With r2SCAN in the unnamed plane-wave code, the effective electron mass, density, elastic constant C33 and longitudinal speed of sound were calculated for 6 crystals that contain boron. The results are listed in the table.

<table>
<tr><th>crystal</th><th>structure</th><th>electron mass (mₑ)</th><th>density (g/cm³)</th><th>C33 (GPa)</th><th>longitudinal speed of sound (km/s)</th></tr>
<tr><td>GaAg2BTe4</td><td>I-4</td><td>0.1</td><td>6.1</td><td>66</td><td>3.63</td></tr>
<tr><td>GaAg2BSe4</td><td>I-4</td><td>0.1</td><td>5.8</td><td>76</td><td>3.87</td></tr>
<tr><td>AlGaBAs3</td><td>P3m1</td><td>0.1</td><td>4.6</td><td>206</td><td>5.84</td></tr>
<tr><td>In5BN6</td><td>P31m</td><td>0.1</td><td>6.9</td><td>286</td><td>6.12</td></tr>
<tr><td>BPO4</td><td>I-4</td><td>0.6</td><td>2.8</td><td>178</td><td>7.39</td></tr>
<tr><td>GaBO3</td><td>R-3c</td><td>0.6</td><td>5.0</td><td>297</td><td>8.63</td></tr>
</table>

- Of all entries, the elastic constant C33 of GaBO3 is highest (297 GPa). That of GaAg2BTe4 is lowest (66 GPa).
- The longitudinal speed of sound and the elastic constant C33 tend to rise together. A higher longitudinal speed of sound is mostly found with a higher elastic constant C33.
- One exception is BPO4 compared with AlGaBAs3: BPO4 has the higher longitudinal speed of sound of the two (7.39 km/s against 5.84 km/s), yet its elastic constant C33 is lower (178 GPa against 206 GPa).